**Films that contain cadmium: mean nearest-neighbour distance and band gap**

This page lists the mean nearest-neighbour distance and band gap of 12 films that contain cadmium. I calculated all values with PBE in GPAW.

| crystal | crystal structure | film | mean nearest-neighbour distance (Å) | band gap (eV) |
|---|---|---|---|---|
| CdSnTe3(11-20) | R3m | 8.7 Å | 2.8593 | 0.756 |
| BaCaCdPd(010) | – | 8 Å, Ba at the surface | 2.8988 | 0.000 |
| MgZnCd(001) | – | 10 Å, Cd at the surface | 2.9164 | 0.000 |
| CdS(110) | zinc blende | 16.7 Å | 2.5264 | 1.367 |
| ZnCdTeSe(11-20) | R3m | 8.8 Å | 2.5388 | 1.443 |
| LiCdAg2(110) | Heusler | 9.4 Å | 2.8107 | 0.000 |
| ZnCdSe2(11-20) | R3m | 6.3 Å | 2.4865 | 1.628 |
| ZnCd2Se3(100) | I-4m2 | 8.5 Å | 2.5373 | 1.409 |
| Mg6CdPd(0001) | – | 10 Å, Pd at the surface | 2.9191 | 0.000 |
| MgCd2(0001) | – | 7 Å, Cd at the surface | 2.9604 | 0.000 |
| HgCdTe2(11-20) | P3m1 | 9.4 Å | 2.8056 | 1.139 |
| CdPbTe2(11-20) | R-3m | 9.0 Å | 2.8747 | 0.737 |

As a rule, the larger the mean nearest-neighbour distance, the smaller the band gap, although the trend is not strict. One exception is ZnCdTeSe(11-20): its mean nearest-neighbour distance is larger than that of CdS(110) (2.5388 Å against 2.5264 Å), yet its band gap is larger (1.443 eV against 1.367 eV).

For LiCdAg2(110) the mean nearest-neighbour distance is 2.8107 Å and for HgCdTe2(11-20) it is 2.8056 Å, nearly the same, while the band gap is 0.000 eV for LiCdAg2(110) and 1.139 eV for HgCdTe2(11-20). The largest mean nearest-neighbour distance in the table belongs to MgCd2(0001) (2.9604 Å), the smallest to ZnCdSe2(11-20) (2.4865 Å).